The following table holds calculated values. It gives the lattice parameter b and minimum direct gap for 12 crystals of space group P2/m that contain selenium. The calculations used PBE+D3(BJ) in GPAW 26.7.0. Whether each of these crystals can be made is not shown by these calculations. Some have so far existed only on paper.

```
crystal,b (Å),minimum direct gap (eV)
Ga4TeSe2S,3.8224,0.77
ZrPtSe2S2,3.6821,0.55
BiSbTeSe2,4.1593,0.31
W2Se3S,3.2460,1.14
HfSeS,3.6616,0.65
PtSnSe2S2,3.7324,0.59
Mo2Se3S,3.2432,1.10
Bi4Te5Se,4.3296,0.15
W2SeS3,3.1838,1.33
Mo2SeS3,3.1794,1.28
Al4Se3S3,3.5596,0.60
ZrSeS,3.6819,0.50
```

As a rule, a larger minimum direct gap goes with a smaller lattice parameter b in this table. Ga4TeSe2S and ZrSeS form an exception. Ga4TeSe2S has the larger minimum direct gap of the two, with 0.77 eV against 0.50 eV. Its lattice parameter b, however, is larger, with 3.8224 Å against 3.6819 Å. W2SeS3 has the largest minimum direct gap in the table, at 1.33 eV. Bi4Te5Se has the smallest, at 0.15 eV. Of the crystals in the table, 3 contain tellurium. For these, the minimum direct gap averages 0.41 eV. For the rest, it averages 0.86 eV.